For this table we took 11 crystals that contain potassium and ran PBE calculations in VASP to get their volume per atom and density. The mean atomic mass in the table was not a calculated result. It followed directly from the formula.

| crystal | structure | volume per atom (Å³) | density (g/cm³) | mean atomic mass (u) |
|---|---|---|---|---|
| KGa2 | Immm | 26.3 | 3.76 | 60 |
| KSb2O5 | P6/mmm | 20.3 | 3.71 | 45 |
| KMgF3 | C222_1 | 13.2 | 3.03 | 24 |
| KLiBr2 | R-3m | 28.6 | 2.99 | 51 |
| K3Te2 | R-3c | 41.9 | 2.95 | 74 |
| K3HF4 | Immm | 16.3 | 2.47 | 24 |
| KV | Fd-3m | 32.2 | 2.32 | 45 |
| KAl | Fd-3m | 28.5 | 1.93 | 33 |
| K4SBr2 | I4/mmm | 43.4 | 1.90 | 50 |
| K2F | P4/mmm | 41.4 | 1.30 | 32 |
| K2F | cubic Laves | 42.6 | 1.26 | 32 |

Looking down the volume per atom column, K4SBr2 came out on top with 43.4 Å³, while KMgF3 was at the other end with 13.2 Å³. We saw volume per atom run against density in the main, so that a higher density usually went with a smaller volume per atom. Take K3Te2 and KAl. K3Te2 had a higher density (2.95 g/cm³ vs. 1.93 g/cm³) but a larger volume per atom (41.9 Å³ vs. 28.5 Å³), which went against the trend. The higher density of K3Te2 over KAl came entirely from mass. Its atoms averaged 74 u, against 33 u for KAl, which more than made up for the larger volume per atom. KGa2 and KMgF3 broke the pattern too: KGa2 had the higher density, 3.76 g/cm³ against 3.03 g/cm³, yet its volume per atom was larger, 26.3 Å³ against 13.2 Å³. Even with more volume per atom, KGa2 beat KMgF3 in density, since its average atomic mass was 60 u and that of KMgF3 was only 24 u. KLiBr2 and K3Te2 had nearly the same density, 2.99 g/cm³ and 2.95 g/cm³, but clearly different volumes per atom, 28.6 Å³ and 41.9 Å³.